The table below contains 14 crystals of space group I-4. For each of them it gives the mean nearest-neighbour distance and band gap, which were calculated with PBE using VASP 6.6.1.

```
crystal	mean nearest-neighbour distance (Å)	band gap (eV)
VInCd2As4	2.49	0.00
AlIn4P5	2.48	0.93
VZn2InAs4	2.45	0.00
GaCuBTe4	2.40	0.00
ZnCu2SiSe4	2.38	0.54
ZrWS4	2.29	0.00
BaSrZrHfO6	2.22	3.65
VCrS4	2.20	0.00
Ag2ReTcO8	1.87	2.02
HfGe5N8	1.87	1.25
HfTiGe2O8	1.86	2.57
TiSi5N8	1.76	2.66
LaTaSi2O8	1.76	3.08
ScTaSi2O8	1.74	3.50
```

The band gap and the mean nearest-neighbour distance tend to run in opposite directions here: a larger band gap usually comes with a smaller mean nearest-neighbour distance. Not every pair follows the trend. AlIn4P5, whose band gap is larger than that of ZrWS4 (0.93 eV versus 0.00 eV), has a mean nearest-neighbour distance of 2.48 Å, which is larger than the 2.29 Å found for ZrWS4. Averaged over the 5 crystals that contain oxygen, the band gap is 2.96 eV. For the remaining crystals the mean is 0.60 eV.